For each of 8 point defects in crystals that contain platinum, the file records the change in volume per atom and distance to the site's neighbours as calculated with EAM using LAMMPS.

| crystal | crystal structure | defect | change in volume (%) | mean distance to neighbours (Å) |
|---|---|---|---|---|
| Cu5Pt | P-3m1 | 5% Fe | 0.168 | 2.567 |
| Fe3Pt | Cu3Au type | 25% Pb | 9.205 | 2.753 |
| Co4PdPt3 | Pmmm | 16.7% Al | 0.623 | 2.652 |
| FeCoPt2 | Cmmm | 25% Ni | −0.246 | 2.622 |
| AuPt3 | Cmmm | 16.7% Ag | 0.056 | 2.800 |
| Ni2Pt | P-3m1 | 5.56% Ag, −3% biaxial strain in the (0001) plane | 1.657 | 2.608 |
| Fe2PdPt | Cmmm | 25% Au | 0.843 | 2.650 |
| FeCoNiPt | Pmmm | 25% Al | 2.836 | 2.612 |

The change in volume per atom of a crystal here gives little indication of its distance to the site's neighbours. The largest change in volume per atom in the table belongs to Fe3Pt with 25% Pb (9.205 %), and the smallest to FeCoPt2 with 25% Ni (−0.246 %).